For 6 crystals of space group C2/m, volume per atom and minimum direct gap were calculated with r2SCAN+rVV10 in the unnamed plane-wave code and are tabulated below. The column of mean atomic mass needs no calculation, since the formula fixes it.

| crystal | mean atomic mass (u) | volume per atom (Å³) | minimum direct gap (eV) |
|---|---|---|---|
| As2Te3 | 106.53 | 29.189 | 0.64 |
| ZrSeS | 67.42 | 24.307 | 0.98 |
| AlWO4 | 45.80 | 9.839 | 1.45 |
| Mg4ZrHfO8 | 35.35 | 11.678 | 4.57 |
| Na2GaCoO4 | 29.83 | 9.644 | 2.04 |
| Sc4AlN5 | 27.68 | 10.739 | 1.69 |

Where the volume per atom is larger, the mean atomic mass is usually higher too. One case against the tendency is Mg4ZrHfO8 versus AlWO4: volume per atom 11.678 Å³ against 9.839 Å³, but mean atomic mass 35.35 u against 45.80 u, so the mean atomic mass of Mg4ZrHfO8 is lower. Averaged over the 3 crystals that contain oxygen, the volume per atom is 10.387 Å³. For the rest it is 21.412 Å³.